Computed minimum direct gap, density, formation energy and volume per atom of crystals of space group I-4m2

Calculations with PBEsol in the unnamed plane-wave code provided the minimum direct gap, density, formation energy and volume per atom of the 8 crystals of space group I-4m2 collected in the following table.

| crystal | minimum direct gap (eV) | density (g/cm³) | formation energy (eV/atom) | volume per atom (Å³) |
|---|---|---|---|---|
| Cd5Te3Se2 | 0.443 | 5.785 | -0.4444 | 31.655 |
| Sc2SeS2 | 0.511 | 3.290 | -1.6448 | 23.519 |
| Zn5TeSe4 | 0.993 | 5.465 | -0.6024 | 23.410 |
| Al5As2P3 | 1.434 | 2.933 | -0.5159 | 21.379 |
| NaLaTa2O7 | 2.507 | 6.566 | -2.9752 | 14.618 |
| HfTiO4 | 2.526 | 6.367 | -3.3024 | 12.620 |
| ZrHfTi2O8 | 3.528 | 5.638 | -3.2376 | 12.111 |
| Si4SnC5 | 1.113 | 4.270 | 0.0033 | 11.320 |

The table shows a tendency for the minimum direct gap to decrease as the formation energy increases, such that crystals with a higher formation energy mostly have a smaller minimum direct gap. Al5As2P3 and Sc2SeS2 do not follow the tendency. The formation energy is -0.5159 eV/atom for Al5As2P3 and -1.6448 eV/atom for Sc2SeS2, so higher for Al5As2P3, while the minimum direct gap of Al5As2P3 (1.434 eV) is larger than that of Sc2SeS2 (0.511 eV). Among the crystals in the table, Si4SnC5 has the highest formation energy, at 0.0033 eV/atom, and HfTiO4 has the lowest formation energy, at -3.3024 eV/atom. A comparison of averages gives a mean formation energy of -3.1717 eV/atom for the 3 crystals that contain oxygen, against -0.6408 eV/atom for all other entries.